Lattice parameter a and density of crystals of space group P-4m2 that contain selenium

The values in the following table are the lattice parameter a and density of 13 crystals of space group P-4m2 that contain selenium. I obtained them from PBEsol calculations carried out in the unnamed code. Mean atomic masses are taken from the formula of each crystal. They are not calculated results.

| crystal | a (Å) | mean atomic mass (u) | density (g/cm³) |
|---|---|---|---|
| Mg2SeS | 4.099 | 39.91 | 2.728 |
| LiAl3As2Se2 | 3.966 | 49.46 | 3.599 |
| Al3CuP2Se2 | 3.884 | 45.55 | 3.627 |
| Al3CuAs2Se2 | 3.969 | 56.53 | 4.257 |
| Zn6Te3SeS2 | 4.084 | 76.51 | 5.316 |
| Ga3CuAs2Se2 | 3.976 | 72.56 | 5.447 |
| Zn3CdSe4 | 4.049 | 78.05 | 5.471 |
| Zn2TeSe | 4.144 | 84.33 | 5.588 |
| Zn4Te3Se | 4.223 | 90.41 | 5.674 |
| Ba2CdSe2F2 | 4.243 | 83.29 | 5.712 |
| ZrTiSe4 | 4.498 | 75.83 | 5.738 |
| InCuSe2 | 4.101 | 84.08 | 5.798 |
| Hg6SeS5 | 4.187 | 120.23 | 7.704 |

The largest lattice parameter a in the table belongs to ZrTiSe4 (4.498 Å), the smallest to Al3CuP2Se2 (3.884 Å). Where one crystal has a larger lattice parameter a than another, its density is usually higher too. The tendency does not hold for Mg2SeS and Al3CuAs2Se2: with 4.099 Å the lattice parameter a of Mg2SeS is larger than the 3.969 Å of Al3CuAs2Se2, while the density of Mg2SeS, 2.728 g/cm³, is lower than that of Al3CuAs2Se2, 4.257 g/cm³. Another case that does not fit is Zn4Te3Se compared with InCuSe2. With 4.223 Å against 4.101 Å, Zn4Te3Se has the larger lattice parameter a, and still its density of 5.674 g/cm³ is lower than the 5.798 g/cm³ I obtain for InCuSe2. With lattice parameters a of 4.099 Å and 4.084 Å, Mg2SeS and Zn6Te3SeS2 are almost alike in this respect. Their densities, 2.728 g/cm³ and 5.316 g/cm³, are not. The 3 crystals that contain aluminium have a mean lattice parameter a of 3.940 Å. The others average 4.160 Å.